## Table of band gaps for crystals that contain nitrogen

This table covers 11 crystals that contain nitrogen. Its columns give the band gaps. The numbers come from PBE calculations run in GPAW 26.7.0. Before these calculations, the structures were relaxed. The method used for that step was PBEsol. Note the mean atomic mass in the table. It depends only on the formula and is not a calculation result.

```
crystal	structure	band gap (eV)	mean atomic mass (u)
Ga2InAsN2	P3m1	0.000	59.5
AlN	rock salt	4.601	20.5
Hf4C3N	Pm-3m	0.000	95.5
Y2AlN3	R3	2.546	41.1
Al3Ga3In2N8	Pm	1.151	39.5
ZrTi2N3	P2/m	0.000	38.2
HfGe5N8	I-4	1.528	46.7
SiGeSnN4	I2_12_12_1	1.685	39.4
Zr3Hf2Ti3N8	P2/m	0.000	55.4
Si3Ge3N8	R-3m	2.677	29.6
TiMoN2	Pmm2	0.000	43.0
```

A pattern appears when we sort by band gap. As the band gap becomes larger, the mean atomic mass mostly becomes lower. Some crystals may break the pattern. Not every crystal follows this trend. Compare HfGe5N8 with ZrTi2N3. HfGe5N8 has the larger band gap of the two, 1.528 eV against 0.000 eV. Yet its mean atomic mass is higher, 46.7 u against 38.2 u. The table contains 3 crystals that contain aluminium. For these, the mean band gap comes to 2.766 eV. For all others it comes to 0.736 eV.

A measured band gap is usually larger than one calculated with PBE.